This table holds 7 films that contain hydrogen. Its columns give the ionisation energy and band gap. All values came from LDA calculations in SIESTA. The crystal structures had been relaxed with PBEsol before these calculations.

```
crystal	crystal structure	film	ionisation energy (eV)	band gap (eV)
Mg3HF5(110)	–	10 Å, H at the surface	5.86	3.3
AlH3(100)	Pnnm	8.1 Å	5.46	2.3
K2PtH4(100)	I4/mmm	5.7 Å	4.82	3.0
NaLi2H3(10-10)	P-3m1	5.3 Å	4.59	2.5
Ge3H(111)	–	10 Å, H-capped, H at the surface	4.54	0.5
NaBH4(001)	P4_2/nmc	5.8 Å	6.88	6.1
CsHF2(100)	I4/mcm	15.3 Å	7.57	6.4
```

A higher ionisation energy generally went with a larger band gap. This was a tendency, not a strict rule. An exception appeared with AlH3(100). Its ionisation energy of 5.46 eV exceeded the 4.82 eV of K2PtH4(100). Its band gap of 2.3 eV was nonetheless smaller than that of K2PtH4(100), which was 3.0 eV. The highest ionisation energy belonged to CsHF2(100). It came to 7.57 eV. The lowest belonged to Ge3H(111), at 4.54 eV.